**Lattice parameter b and mean nearest-neighbour distance of crystals of space group P2/m that contain carbon**

This table covers 16 crystals of space group P2/m that contain carbon. Their lattice parameter b and mean nearest-neighbour distance were calculated in GPAW at the PBEsol level.

| crystal | b (Å) | mean nearest-neighbour distance (Å) |
|---|---|---|
| CaAl2C2 | 3.17 | 2.0822 |
| TiTa2VC4 | 3.08 | 2.1537 |
| ZrNb2Mo3C6 | 3.12 | 2.1756 |
| ZrTa2Mo3C6 | 3.12 | 2.1757 |
| TaNbC | 3.10 | 2.1780 |
| ZrTiC2 | 2.98 | 2.1811 |
| Hf2VC3 | 3.17 | 2.2068 |
| HfTiTa4Nb4C10 | 3.15 | 2.2098 |
| ZrTa7C8 | 3.16 | 2.2232 |
| ZrTa5C6 | 3.17 | 2.2235 |
| Nb4MnC2S4 | 3.26 | 2.2385 |
| CaIn2C2 | 3.49 | 2.2563 |
| ZrHfCN | 3.24 | 2.2887 |
| HfInC2 | 3.36 | 2.3128 |
| ZrHf2In3C6 | 3.37 | 2.3171 |
| ZrInC2 | 3.39 | 2.3230 |

The largest lattice parameter b in the table belongs to CaIn2C2 (3.49 Å), the smallest to ZrTiC2 (2.98 Å). As the lattice parameter b rises, the mean nearest-neighbour distance mostly rises too, though not in every case. Compare CaAl2C2 and ZrTiC2: CaAl2C2 has the larger lattice parameter b, 3.17 Å against 2.98 Å, yet its mean nearest-neighbour distance of 2.0822 Å is smaller than the 2.1811 Å found for ZrTiC2.

As with all such calculations, it remains open whether all of these crystals can be made. Several exist only on paper.